Values of mean nearest-neighbour distance and work function obtained for films with (10-10) faces

Using GPAW with PBEsol, the mean nearest-neighbour distance and work function were computed for 9 films with (10-10) faces. The table below summarises the results.

```json
[
  {"crystal": "BaSr2(10-10)", "crystal structure": "–", "film": "11 Å, Ba at the surface", "mean nearest-neighbour distance (Å)": 4.137, "work function (eV)": 2.4},
  {"crystal": "BaTl2(10-10)", "crystal structure": "P6_3/mmc", "film": "4.5 Å", "mean nearest-neighbour distance (Å)": 3.177, "work function (eV)": 3.2},
  {"crystal": "Cd(10-10)", "crystal structure": "hcp", "film": "5.1 Å", "mean nearest-neighbour distance (Å)": 2.926, "work function (eV)": 4.1},
  {"crystal": "Al3CoNi2(10-10)", "crystal structure": "P-3m1", "film": "3.5 Å", "mean nearest-neighbour distance (Å)": 2.347, "work function (eV)": 4.3},
  {"crystal": "Al(10-10)", "crystal structure": "hcp", "film": "7.4 Å", "mean nearest-neighbour distance (Å)": 2.828, "work function (eV)": 4.3},
  {"crystal": "AuPdSn2(10-10)", "crystal structure": "P-3m1", "film": "10.8 Å", "mean nearest-neighbour distance (Å)": 2.714, "work function (eV)": 4.3},
  {"crystal": "Zn(10-10)", "crystal structure": "hcp", "film": "13.6 Å", "mean nearest-neighbour distance (Å)": 2.586, "work function (eV)": 4.4},
  {"crystal": "ZnCu(10-10)", "crystal structure": "R-3m", "film": "5.3 Å", "mean nearest-neighbour distance (Å)": 2.477, "work function (eV)": 4.4},
  {"crystal": "TaNbMoP3(10-10)", "crystal structure": "–", "film": "10 Å, Mo at the surface", "mean nearest-neighbour distance (Å)": 2.452, "work function (eV)": 4.5}
]
```

The table showed a tendency for the mean nearest-neighbour distance to be smaller in crystals where the work function was larger. Compared with Al3CoNi2(10-10), Zn(10-10) had a larger work function, 4.4 eV against 4.3 eV, and yet a larger mean nearest-neighbour distance, 2.586 Å against 2.347 Å, contrary to the tendency. The largest mean nearest-neighbour distance in the table was that of BaSr2(10-10) (4.137 Å), and the smallest was that of Al3CoNi2(10-10) (2.347 Å).